### Calculated densities of states near the Fermi level of crystals of space group Cmcm

For 13 crystals of space group Cmcm, the table gives densities of states near the Fermi level. The values come from PBEsol calculations that I run in FLEUR MaX-R8.1. I relaxed the crystal structures beforehand with r2SCAN, a different method from the one behind these values. Unlike the other columns, the mean atomic mass follows directly from the formula.

| crystal | DOS within 0.2 eV of the Fermi level (states/eV per atom) | mean atomic mass (u) |
|---|---|---|
| YbSi | 2.3 | 100.57 |
| WB | 0.4 | 97.33 |
| TaSi2 | 0.4 | 79.04 |
| HfSi2 | 0.2 | 78.22 |
| VGa | 0.6 | 60.33 |
| ZrV2C | 0.8 | 51.28 |
| MoSi2 | 0.4 | 50.71 |
| NbSi2 | 0.4 | 49.69 |
| ZrSi2 | 0.3 | 49.13 |
| Ti2V | 1.4 | 48.89 |
| ScSi | 0.5 | 36.52 |
| VSi2 | 0.5 | 35.70 |
| MgSi | 0.4 | 26.20 |

Between the mean atomic mass and the density of states near the Fermi level, this table shows no clear relation. Of all the crystals here, YbSi comes out with the highest density of states near the Fermi level (2.3 states/eV per atom), while HfSi2 has the lowest (0.2 states/eV per atom).